The table below lists the formation energy and maximum atomic spin moment of 14 crystals that contain chromium, as calculated with PBE+U in VASP.

| crystal | formation energy (eV/atom) | max. spin moment of an atom (μB) |
|---|---|---|
| LuV4Cr3O12 (C2/m) | -2.50 | 3.7 |
| BaCaCr4O8 (Cmc2_1) | -2.45 | 2.9 |
| Cr6Cu2B4O17 (Cm) | -2.30 | 2.9 |
| SrCr2SnO6 (Amm2) | -2.23 | 2.8 |
| Mn3Cr4O6F6 (I-43m) | -2.22 | 4.6 |
| MgZnCr3O8 (P6_3mc) | -2.15 | 2.3 |
| Cr4GeO7 (P6_3) | -2.05 | 3.5 |
| VCrBi2O6 (C2/c) | -2.03 | 2.9 |
| LuCr3Fe4O12 (C2/m) | -2.02 | 4.3 |
| K2Cr9O19 (C2/m) | -1.88 | 2.6 |
| Cr2Sn2O7 (I4_1/amd) | -1.83 | 3.1 |
| SrCr3Bi4O12 (Im-3) | -1.80 | 3.6 |
| Cr8Ag5O16 (P-1) | -1.72 | 2.9 |
| Li2CrI6O18 (P3) | -1.14 | 2.2 |

Ordering the crystals by maximum atomic spin moment does not bring any evident order to their formation energy.